The table below collects the Young's modulus, Poisson's ratio, transverse speed of sound and bulk modulus of 12 crystals of space group R3m, all of them calculated with PET-OMat-S in UPET 0.3.1.

| crystal | Young's modulus (GPa) | Poisson's ratio | transverse speed of sound (km/s) | bulk modulus (GPa) |
|---|---|---|---|---|
| B2PN | 434 | 0.1632 | 7.7 | 216.1 |
| Si4SnC5 | 355 | 0.1668 | 6.1 | 179.4 |
| MgBe3SeS3 | 100 | 0.2719 | 3.8 | 73.0 |
| Li2MnCo3O8 | 148 | 0.2837 | 3.6 | 113.8 |
| CoNi2Cu | 215 | 0.3086 | 3.0 | 187.4 |
| Mg2Be2TeSe3 | 58 | 0.3016 | 2.4 | 48.9 |
| LiInS2 | 39 | 0.2956 | 2.1 | 32.1 |
| Ga4In4BiSb3As4 | 64 | 0.2598 | 2.1 | 44.2 |
| MgCd4SeS4 | 46 | 0.3499 | 2.0 | 51.4 |
| MnCuTeSe | 66 | 0.3289 | 1.9 | 64.5 |
| Cd4HgSe4S | 41 | 0.3479 | 1.6 | 45.1 |
| Na3LiBrCl3 | 12 | 0.3892 | 1.5 | 17.3 |

The highest Poisson's ratio in the table belongs to Na3LiBrCl3 and the lowest to B2PN, the two values being 0.3892 and 0.1632. Comparing the Poisson's ratio with the transverse speed of sound, one finds that a higher Poisson's ratio goes with a lower transverse speed of sound in most of the table. Compare CoNi2Cu and Ga4In4BiSb3As4. Although the Poisson's ratio of CoNi2Cu is higher (0.3086 against 0.2598), its transverse speed of sound (3.0 km/s) is higher than the 2.1 km/s of Ga4In4BiSb3As4.